This entry collects density of states near the Fermi level, outward shift of the neighbours and maximum shift of a host atom of 9 point defects in crystals that contain lithium, each obtained with PBEsol in VASP 6.6.1.

```
crystal	crystal structure	defect	DOS within 0.4 eV of the Fermi level (states/eV per atom)	mean outward shift of neighbours (Å)	max. shift of a host atom (Å)
LiMnAs	P4/nmm	Mn-on-Li antisite, cell of 24 atoms	0.40	-0.037	0.07
Li3Ag	Fm-3m	Ag vacancy, cell of 31 atoms	0.37	-0.054	0.19
Li3Au	Fm-3m	Au-on-Li antisite (next to 4 Au and 4 Li), cell of 32 atoms	0.32	0.036	0.09
LiInCuAu	F-43m	In-on-Au antisite, cell of 32 atoms	0.27	0.031	0.07
LiGa2Pd	Heusler	Pd vacancy, cell of 31 atoms	0.26	-0.100	0.10
Li2Si	R-3m	Si-on-Li antisite (11-fold site), cell of 24 atoms	0.25	-0.015	0.33
LiAg2Sn	Heusler	Sn-on-Ag antisite, cell of 32 atoms	0.23	0.103	0.30
LiInO	P4/mmm	O vacancy, cell of 23 atoms	0.18	0.162	0.20
LiB2C4	Amm2	B-on-Li antisite, cell of 28 atoms	0.12	-0.073	0.32
```

Crystals with a larger maximum shift of a host atom mostly have a lower density of states near the Fermi level, though not without exception. Compare the Ag vacancy in Li3Ag with the In-on-Au antisite in LiInCuAu: the maximum shift of a host atom is 0.19 Å against 0.07 Å, while the density of states near the Fermi level is 0.37 states/eV per atom against 0.27 states/eV per atom, so the density of states near the Fermi level of the Ag vacancy in Li3Ag is higher despite its larger maximum shift of a host atom. The Mn-on-Li antisite in LiMnAs has the highest density of states near the Fermi level in the table (0.40 states/eV per atom), and the B-on-Li antisite in LiB2C4 has the lowest density of states near the Fermi level (0.12 states/eV per atom).